**Mean nearest-neighbour distance, density of states near the Fermi level and work function of films with (111) faces**

The calculations cover 9 films with (111) faces. They were run with PBEsol in GPAW 26.7.0. The table collects the resulting mean nearest-neighbour distance, density of states near the Fermi level and work function.

```
crystal         crystal structure                    film  mean nearest-neighbour distance (Å)  DOS within 0.2 eV of the Fermi level (states/eV per atom)  work function (eV)
YGa3(111)              Cu3Au type                  12.2 Å                                2.893                                                        0.4                3.95
MgScPt2(111)                    –  8 Å, Pt at the surface                                2.735                                                        0.8                3.77
Ta(111)                       bcc                  10.4 Å                                2.725                                                        1.1                3.95
TiAl3(111)                      –  9 Å, Al at the surface                                2.718                                                        0.4                4.43
Al3Rh(111)             Cu3Au type                   6.7 Å                                2.663                                                        0.4                4.46
Ti2Al3Rh3(111)                  –  9 Å, Rh at the surface                                2.564                                                        0.8                4.38
W(111)                      Pm-3n                   4.0 Å                                2.562                                                        1.5                4.62
W2Mo7(111)                      –   8 Å, W at the surface                                2.553                                                        0.7                4.28
Cu(111)                       fcc                  10.3 Å                                2.519                                                        0.3                4.92
```

- YGa3(111) has the largest mean nearest-neighbour distance here, 2.893 Å. Cu(111) has the smallest, 2.519 Å.
- The work function and the mean nearest-neighbour distance tend to move in opposite directions. A larger work function mostly comes with a smaller mean nearest-neighbour distance.
- Al3Rh(111) and W2Mo7(111) do not fit the tendency. Al3Rh(111) has a larger work function (4.46 eV, against 4.28 eV for W2Mo7(111)). Its mean nearest-neighbour distance is larger all the same (2.663 Å, against 2.553 Å).